For 10 crystals of space group Cmc2_1, the band gaps were calculated with PBE using GPAW 26.7.0, and the results are collected in the table below. Note the mean atomic mass column: it comes straight from the formula rather than from the calculations.

```
crystal,band gap (eV),mean atomic mass (u)
PdBi,0.000,158
Zn2SnO3,1.915,50
MnS,1.454,43
Al2InN3,2.164,35
NaGe2N3,2.318,35
K2S3,1.250,35
MgGeO2,1.826,32
Na2S3,1.094,28
AlB2P3,1.210,24
Li2S3,1.440,22
```

The band gap ranges from 0.000 eV for PdBi to 2.318 eV for NaGe2N3. Knowing the band gap of a crystal in this table tells us little about its mean atomic mass.